**Band gap, mean nearest-neighbour distance and Young's modulus across crystals that contain lead**

The table below collects the band gap, mean nearest-neighbour distance and Young's modulus for 7 crystals that contain lead, computed with revPBE+D3(BJ) in CP2K. As for the mean atomic mass, that's read straight off the formula rather than computed.

```
crystal                     band gap (eV)  mean nearest-neighbour distance (Å)  Young's modulus (GPa)  mean atomic mass (u)
KPbBr3 (cubic perovskite)           1.507                                3.197                     23                  97.2
TlPbBr3 (cubic perovskite)          1.434                                3.172                     23                 130.3
RbPbBr3 (cubic perovskite)          1.546                                3.210                     24                 106.5
CsPbBr3 (cubic perovskite)          1.597                                3.228                     25                 116.0
Ba2CaPbO (P4/mmm)                   0.000                                2.835                     68                 107.6
BaCa2PbO (P4/mmm)                   0.000                                2.738                     81                  88.1
Si3Ge2PbC2 (P3m1)                   0.000                                2.072                    124                  57.6
```

Here is a group trend. Moving one element down its column of the periodic table, the Young's modulus grows each time: KPbBr3 23 GPa, RbPbBr3 24 GPa, CsPbBr3 25 GPa. Most of the time, the crystal with the larger mean nearest-neighbour distance is the one with the lower Young's modulus. Take CsPbBr3 and TlPbBr3, though. The mean nearest-neighbour distance of CsPbBr3 is larger, 3.228 Å to 3.172 Å, but its Young's modulus, at 25 GPa, is higher than the 23 GPa of TlPbBr3. Split the table into the 4 crystals that contain bromine and the others, and the mean Young's modulus is 24 GPa for the first group and 91 GPa for the second. So with revPBE+D3(BJ), expect band gaps that are usually below what is measured.